The table that follows reports the formation energy, minimum direct gap and volume per atom of 16 crystals that contain magnesium, each calculated with LDA in GPAW 26.7.0.

| crystal | formation energy (eV/atom) | minimum direct gap (eV) | volume per atom (Å³) |
|---|---|---|---|
| Mg2HfTiO6 (R3) | -3.3959 | 3.9 | 10.470 |
| MgHfO3 (P4mm) | -3.1444 | 2.3 | 13.173 |
| MgO (wurtzite) | -2.9177 | 3.5 | 11.417 |
| Mg2ZnO3 (P-3m1) | -2.5694 | 3.4 | 9.110 |
| MgZnS2 (R3m) | -1.1929 | 2.4 | 20.125 |
| Mg2Zn2SeS3 (P3m1) | -1.1368 | 1.8 | 20.907 |
| MgSiN2 (P3m1) | -1.1219 | 1.8 | 10.610 |
| MgZn3S4 (P3m1) | -1.0490 | 2.3 | 19.281 |
| MgPbSeS (R3m) | -0.9538 | 1.0 | 22.190 |
| MgCd2SeS2 (P3m1) | -0.8944 | 1.0 | 24.206 |
| MgZn2Se3 (Imm2) | -0.8481 | 1.6 | 22.726 |
| MgCu2SiS4 (I-42m) | -0.8380 | 1.7 | 17.803 |
| CsNaMgSe2 (P-4m2) | -0.8272 | 1.6 | 30.534 |
| MgCd2Se3 (P3m1) | -0.7732 | 0.9 | 26.413 |
| MgZnTe2 (R3m) | -0.5944 | 1.3 | 29.385 |
| MgBeSi2As4 (I-4) | -0.2140 | 1.0 | 20.563 |

The largest volume per atom in the table belongs to CsNaMgSe2 (30.534 Å³), and the smallest belongs to Mg2ZnO3 (9.110 Å³). The minimum direct gap and the volume per atom largely run against each other, so a larger minimum direct gap mostly comes with a smaller volume per atom. Compare MgZnS2 with MgSiN2. The minimum direct gap is larger for MgZnS2 (2.4 eV against 1.8 eV), but the volume per atom of MgZnS2 is larger (20.125 Å³ against 10.610 Å³).